Notes on crystals of three elements: density, formation energy, density of states near the Fermi level and volume per atom

Here are 15 crystals of three elements. For each one we give the density, formation energy, density of states near the Fermi level and volume per atom, calculated with PBEsol in GPAW.

\begin{tabular}{lrrrr}
\hline
crystal & density (g/cm³) & formation energy (eV/atom) & DOS within 0.2 eV of the Fermi level (states/eV per atom) & volume per atom (Å³) \\
\hline
HfNbN2 (P4/mmm) & 11.35 & -1.537 & 0.42 & 10.950 \\
TiCo6Mo (P4/mmm) & 9.33 & -0.205 & 0.93 & 11.071 \\
Hf2NbN3 (Immm) & 12.23 & -1.676 & 0.31 & 11.134 \\
Co6WMo (P4/mmm) & 11.73 & -0.070 & 0.83 & 11.207 \\
NiCu2Ru2 (Immm) & 10.63 & 0.136 & 0.75 & 12.125 \\
Al2CoIr (P4/mmm) & 10.20 & -0.759 & 0.32 & 12.418 \\
CoCuAg (Imm2) & 9.84 & 0.356 & 1.38 & 12.963 \\
Zr2Ga6C (Fm-3m) & 7.00 & 0.061 & 0.59 & 16.152 \\
NbMo2Se4 (C2/m) & 7.80 & -0.579 & 0.56 & 18.258 \\
Sc2CuAg (P4mm) & 5.92 & -0.158 & 1.33 & 18.310 \\
SrGaCu2 (R-3m) & 5.76 & -0.247 & 0.48 & 20.487 \\
Lu2MgAl (Heusler) & 7.44 & -0.239 & 0.55 & 22.380 \\
Na6ZnSb2 (C2/m) & 2.99 & -0.247 & 0.26 & 27.531 \\
In2CuTe4 (I-4) & 6.20 & -0.190 & 0.51 & 30.738 \\
Cd2SbCl (R3m) & 4.96 & -0.257 & 0.19 & 31.980 \\
\hline
\end{tabular}

The largest volume per atom belongs to Cd2SbCl (31.980 Å³). The smallest volume per atom belongs to HfNbN2 (10.950 Å³). In most cases a larger volume per atom goes with a lower density.

The tendency does not always hold. For NiCu2Ru2 the volume per atom is 12.125 Å³, for TiCo6Mo it is 11.071 Å³. The density of NiCu2Ru2 is 10.63 g/cm³, which is higher than the 9.33 g/cm³ of TiCo6Mo. It may seem odd that NiCu2Ru2 is denser than TiCo6Mo, since its volume per atom is larger. The answer lies in the masses. The mean atomic mass of NiCu2Ru2 is 77.6 u, and that of TiCo6Mo is 62.2 u. Density divides mass by volume, so the higher mass wins. Among the crystals that contain cobalt, 4 in all, the mean volume per atom is 11.915 Å³. Among the others it is 20.004 Å³.